Calculated electron affinity, minimum direct gap and mean nearest-neighbour distance of films with (110) faces

For this exercise, the electron affinity, minimum direct gap and mean nearest-neighbour distance of 16 films with (110) faces were calculated with r2SCAN, using the unnamed plane-wave code, and collected in the table below.

```
crystal        crystal structure    film  electron affinity (eV)  minimum direct gap (eV)  mean nearest-neighbour distance (Å)
InAs(110)            zinc blende  19.4 Å                     4.4                      0.7                               2.6329
SnSeS(110)                  Imma  13.3 Å                     5.3                      0.8                               2.5820
AuSbTe(110)                 C2/c   8.4 Å                     4.3                      0.8                               2.6976
InSb(110)            zinc blende   9.1 Å                     3.8                      1.1                               2.8237
InP(110)             zinc blende  22.8 Å                     4.1                      1.3                               2.5445
Sr2ZnAsP(110)             Cmc2_1   4.1 Å                     1.8                      1.4                               2.5768
ThBaTe4(110)                C2/m   5.7 Å                     4.0                      1.4                               3.0034
Mg2SbN3(110)              Cmc2_1  15.4 Å                     4.1                      1.6                               1.9901
ScAlN2(110)               P4/mmm  10.7 Å                     2.0                      1.7                               2.0793
MgO(110)               rock salt  16.4 Å                     2.1                      2.8                               2.0620
TiO2(110)                   C2/m  10.6 Å                     4.4                      3.2                               1.8237
BeSe(110)            zinc blende  14.6 Å                     3.3                      3.4                               2.2030
BN(110)              zinc blende   7.6 Å                     3.8                      3.7                               1.5096
HfNF(110)           half-Heusler  16.3 Å                     1.6                      3.9                               2.1612
ScTaO4(110)                 P2/c   3.7 Å                     3.0                      4.2                               1.9438
K2SiF6(110)                Fm-3m   5.7 Å                     0.8                      7.9                               1.9150
```

The table showed a tendency for the mean nearest-neighbour distance to be smaller in crystals whose minimum direct gap was larger. This did not hold for ThBaTe4(110) and SnSeS(110). Although the minimum direct gap was larger for ThBaTe4(110) (1.4 eV) than for SnSeS(110) (0.8 eV), the mean nearest-neighbour distance of ThBaTe4(110) (3.0034 Å) was larger than that of SnSeS(110) (2.5820 Å). The comparison of BeSe(110) and Mg2SbN3(110) gave a further exception. For BeSe(110) the minimum direct gap came out larger, at 3.4 eV against 1.6 eV, and the mean nearest-neighbour distance came out larger, at 2.2030 Å against 1.9901 Å.